# Change in volume per atom, maximum gap near the Fermi level and substitution energy: results for point defects in crystals that contain sulfur

Calculations with rVV10 in the unnamed code gave change in volume per atom, maximum gap near the Fermi level and substitution energy for 6 point defects in crystals that contain sulfur, as tabulated below.

```
crystal    crystal structure                      defect  change in volume (%)  max. gap near the Fermi level (eV)  substitution energy (eV)
Sb2S3                   Pnma  Au-doped, cell of 40 atoms                 -0.02                                0.46                     1.885
WS2                 P6_3/mmc  Ge-doped, cell of 24 atoms                  0.83                                0.73                     3.463
SnS2                  P6_3mc  Te-doped, cell of 54 atoms                  0.45                                0.77                     1.412
W2SeS3                  P3m1   I-doped, cell of 24 atoms                  3.76                                0.41                     2.346
GaS                     R-3m  Hg-doped, cell of 28 atoms                  0.81                                0.74                     1.708
GeSb4Te6S              P-3m1  Hg-doped, cell of 48 atoms                 -0.75                                0.30                     0.605
```

Change in volume per atom generally follows substitution energy: crystals whose substitution energy is higher mostly have a larger change in volume per atom. Compare Au-doped Sb2S3 and Te-doped SnS2: Au-doped Sb2S3 has the higher substitution energy (1.885 eV, 1.412 eV), yet its change in volume per atom of -0.02 % is smaller than that of Te-doped SnS2, 0.45 %. Energies are for neutral defects, referenced to the pure elements as the source and sink of atoms.